### Point defects in crystals that contain sulfur: change in volume per atom, substitution energy and density of states near the Fermi level

The data cover 9 point defects in crystals that contain sulfur. For each one the table gives the change in volume per atom, substitution energy and density of states near the Fermi level. We calculated them with optB88-vdW, using CP2K 2026.2.

```
crystal    crystal structure                      defect  change in volume (%)  substitution energy (eV)  DOS within 0.4 eV of the Fermi level (states/eV per atom)
HfTeS                   P3m1  As-doped, cell of 27 atoms                 0.375                     1.921                                                       0.14
HfTiSn2S8                 Cm  Bi-doped, cell of 24 atoms                 1.511                     0.581                                                       0.21
Sn2TeS3                 P3m1  As-doped, cell of 24 atoms                -0.714                     1.283                                                       0.34
ReSnS4                 P-6m2  Sb-doped, cell of 24 atoms                 1.773                     0.618                                                       0.36
NbSnSe2S2               P3m1  Ta-doped, cell of 24 atoms                -0.013                    -0.087                                                       0.39
TaWS4                  P-6m2  Nb-doped, cell of 24 atoms                 1.167                    -0.810                                                       0.45
TaMoS4                 P-6m2  Cl-doped, cell of 24 atoms                -0.576                     0.662                                                       0.48
HfWTe3S                 P3m1   V-doped, cell of 24 atoms                -2.275                     1.838                                                       0.51
NbWTe2S2               P-6m2  In-doped, cell of 24 atoms                 4.146                     2.752                                                       0.70
```

Knowing the substitution energy of a crystal here does not help predict its density of states near the Fermi level.